This table covers 13 bismuth-doped crystals. It shows density of states near the Fermi level and substitution energy. Each value is a PBEsol result from VASP 6.6.1.

```
crystal     crystal structure                                                              defect  DOS within 0.4 eV of the Fermi level (states/eV per atom)  substitution energy (eV)
TiC                 rock salt                                          Bi-doped, cell of 32 atoms                                                      0.227                      9.19
HfTiN2                 P4/mmm                                          Bi-doped, cell of 32 atoms                                                      0.369                      8.55
CaCuO2                 P4/mmm                                          Bi-doped, cell of 32 atoms                                                      0.165                      3.83
Si6GeC5                    Cm                                          Bi-doped, cell of 48 atoms                                                      0.081                      3.15
TaSiC2                   P3m1                                          Bi-doped, cell of 36 atoms                                                      0.343                      2.96
TiSi                     Cmmm                                          Bi-doped, cell of 32 atoms                                                      0.641                      2.16
Si4GeC                   P3m1  Bi-doped, −2% biaxial strain in the (0001) plane, cell of 24 atoms                                                      0.228                      2.00
Cd3Te2Se                   C2                                          Bi-doped, cell of 24 atoms                                                      0.153                      1.81
Si2Ge3C                    Cm                                          Bi-doped, cell of 36 atoms                                                      0.143                      1.76
ScTaGe2Te2               P4mm                                          Bi-doped, cell of 24 atoms                                                      0.334                      1.16
PdIrGe                 P4/nmm                                          Bi-doped, cell of 24 atoms                                                      0.691                      1.12
SiSn2C                  P-4m2                                          Bi-doped, cell of 32 atoms                                                      0.179                      1.08
OsO2                 P4_2/mnm                                          Bi-doped, cell of 24 atoms                                                      0.560                      0.23
```

Of all the crystals here, Bi-doped TiC has the highest substitution energy. Its value is 9.19 eV. The lowest substitution energy is that of Bi-doped OsO2, 0.23 eV. In this table, substitution energy and density of states near the Fermi level show no clear relation. A mean substitution energy of 6.63 eV holds for the 3 crystals that contain titanium. The remaining crystals average 1.91 eV.

For these defects, the charge is zero. Their energies are given for exchange of atoms with the pure elements.